Crystals of space group Pnma: band gaps

Listed below are the band gaps of 12 crystals of space group Pnma, as calculated in the unnamed plane-wave code with HISS. The crystal structures used in these calculations had previously been relaxed with r2SCAN. The mean atomic mass requires no calculation. It is obtained from the formula of each crystal.

```
crystal  mean atomic mass (u)  band gap (eV)
CaF2                    26.02          11.26
CaVO3                   27.80           0.00
LaTiO3                  46.95           0.00
CuAsS2                  50.65           1.45
YCuS2                   54.14           2.29
CuPSe                   57.83           0.00
CuSbS2                  62.36           1.93
CoGe                    65.78           0.00
CuBiS2                  84.16           1.60
PdGe                    89.53           0.00
RbPbBr3                106.48           3.93
CsPbBr3                115.96           4.00
```

In the sequence CuAsS2 1.45 eV, CuSbS2 1.93 eV, CuBiS2 1.60 eV, where only one element changes down a group, the band gap rises at some steps and falls at others. Within this table, the mean atomic mass and the band gap show no clear relation to each other.